## Table of calculated formation energy, elastic constant C12, Poisson's ratio and elastic constant C44: crystals of space group P6_3/mmc

The formation energy, elastic constant C12, Poisson's ratio and elastic constant C44 of 9 crystals of space group P6_3/mmc are listed in the table below. All values were calculated with PBEsol in VASP.

```
crystal  formation energy (eV/atom)  C12 (GPa)  Poisson's ratio  C44 (GPa)
LaN                          -1.363     123.94             0.41       51.9
Ni2Sn                        -0.214     192.18             0.38       30.1
NbNi3                        -0.318     161.84             0.31       72.9
Zr2RuC                       -0.504     101.61             0.31       61.6
HgP2                          0.032      24.14             0.26        5.9
BaIn2P2                      -0.600      30.31             0.24       32.6
BaMg2                        -0.104      14.72             0.24       13.2
Li2MgSn                      -0.343      31.18             0.20       15.2
ZrBeSi                       -0.802      68.54             0.17      144.0
```

In most cases, the formation energy is lower where the elastic constant C44 is higher. An exception to this tendency is provided by NbNi3 and BaIn2P2: NbNi3 has the higher elastic constant C44 of the two (72.9 GPa against 32.6 GPa), yet its formation energy (-0.318 eV/atom) is higher than that of BaIn2P2 (-0.600 eV/atom).